# Notes on crystals that contain zirconium: density and volume per atom

We consider 7 crystals that contain zirconium. Their density and volume per atom were computed in GPAW at the r2SCAN level and are listed below. The mean atomic mass in the table was not computed. It is fixed by the chemical formula.

```
crystal       structure  density (g/cm³)  mean atomic mass (u)  volume per atom (Å³)
Cs2ZrZn3F12        R-3m            4.252                    43                  16.9
Zr2Si3Sn2C3        P3m1            5.419                    54                  16.6
Zr3TaAl2C2         P3m1            6.719                    67                  16.5
Zr3Hf3Si2O16       F222            7.398                    47                  10.5
Zr2HfTiN4          Pmm2            8.489                    58                  11.4
ZrHfCo4           F-43m           10.537                    84                  13.3
ZrIr          CsCl type           13.158                   142                  17.9
```

Here the mean atomic mass does not follow the volume per atom in any clear way. The volume per atom reaches its maximum for ZrIr and its minimum for Zr3Hf3Si2O16. The two values are 17.9 Å³ and 10.5 Å³. We may divide the table into two groups. The 3 crystals that contain hafnium have a mean volume per atom of 11.7 Å³. The others have one of 17.0 Å³.